The workflow computed mean nearest-neighbour distance and bulk modulus for 7 crystals that contain titanium. It used PET-MAD-S 1.6 as the method and UPET 0.3.1 as the program. The results are collected in the following table. Mean atomic masses are taken from the chemical formulas. They are not outputs of the calculations.

```
crystal,structure,mean atomic mass (u),mean nearest-neighbour distance (Å),bulk modulus (GPa)
ZrHfTi2N4,P2/m,53,2.18,231.1
TiNbCN,I-4m2,42,2.16,252.9
TiWGe2,P4mm,94,2.66,149.6
ZrTiPt2Si4,Pm,80,2.55,149.9
TiPtSi,Pnma,90,2.47,182.2
ZrHf2Ti2N5,R3m,61,2.20,232.8
Zr2HfTiN4,Pmm2,58,2.22,237.7
```

For TiNbCN, the bulk modulus is 252.9 GPa. No other crystal in the table reaches this value. At the other end, TiWGe2 has the lowest bulk modulus, 149.6 GPa. Sorting by mean nearest-neighbour distance gives a rough picture of the bulk modulus. Crystals with a larger mean nearest-neighbour distance mostly have a lower bulk modulus. Zr2HfTiN4 and ZrHfTi2N4 are an example of an exception. Although the mean nearest-neighbour distance of Zr2HfTiN4 is larger, at 2.22 Å against 2.18 Å, its bulk modulus is higher, at 237.7 GPa against 231.1 GPa. The 4 crystals that contain nitrogen have a mean bulk modulus of 238.6 GPa. The other crystals have a mean bulk modulus of 160.6 GPa. The results say nothing about whether every crystal can be made. Some of these crystals exist only on paper.